The table lists 8 crystals of space group Pnma with their band gap and density. All values were calculated with PBEsol in GPAW. The band gaps here come from PBEsol. They are usually smaller than measured ones.

```
crystal  band gap (eV)  density (g/cm³)
MnB               0.00             6.70
CrCoO4            0.00             4.66
CoWB              0.00            13.98
CsCNO             4.50             3.11
GeS               0.74             4.44
SrCaGe            0.39             3.72
MnSe2             0.00             6.32
BaHfTe3           0.18             7.03
```

In most cases, a crystal with a larger band gap has a lower density. This is a tendency, not a law. CrCoO4 and BaHfTe3 are a counterexample. With 0.18 eV against 0.00 eV, BaHfTe3 has the larger band gap. But its density is higher: 7.03 g/cm³, against 4.66 g/cm³ for CrCoO4.